### Computed refractive index, static permittivity and mean nearest-neighbour distance for crystals that contain magnesium

Here we collect the refractive index, static permittivity and mean nearest-neighbour distance of 15 crystals that contain magnesium. Every value was calculated with PBEsol, using Quantum ESPRESSO 7.5.

```
crystal     structure  long-wavelength refractive index  static relative permittivity  mean nearest-neighbour distance (Å)
MgZnF4         I4_1md                               1.5                             7                                 2.00
MgCdS2           P3m1                               2.3                             8                                 2.47
Mg2SiO4        spinel                               1.8                             8                                 1.78
MgZn3S4          P3m1                               2.4                             8                                 2.33
MgCu2SiS4       I-42m                               2.6                             9                                 2.22
MgZn2Se3         P3m1                               2.5                             9                                 2.46
MgZnAl4Se8      F-43m                               2.8                            12                                 2.51
MgS         NiAs type                               2.4                            14                                 2.60
MgWO4            P2/c                               2.1                            14                                 1.87
CaMg2AsP         P3m1                               2.9                            15                                 2.68
MgZnO2         P4/mmm                               2.1                            17                                 2.12
MgZnO2           R-3m                               2.0                            17                                 2.11
MgSe        rock salt                               2.6                            17                                 2.72
Mg2SeS         P4/mmm                               2.5                            18                                 2.66
Mg3CdO4         Pm-3m                               2.0                            19                                 2.20
```

The refractive index and the mean nearest-neighbour distance mostly go up together in this table: a higher refractive index usually comes with a larger mean nearest-neighbour distance. Not all crystals follow this pattern. The refractive index is higher for MgCu2SiS4 (2.6) than for MgS (2.4), whereas the mean nearest-neighbour distance of MgCu2SiS4 (2.22 Å) is smaller than that of MgS (2.60 Å). No crystal here goes above the mean nearest-neighbour distance of MgSe, which is 2.72 Å, or below that of Mg2SiO4, which is 1.78 Å.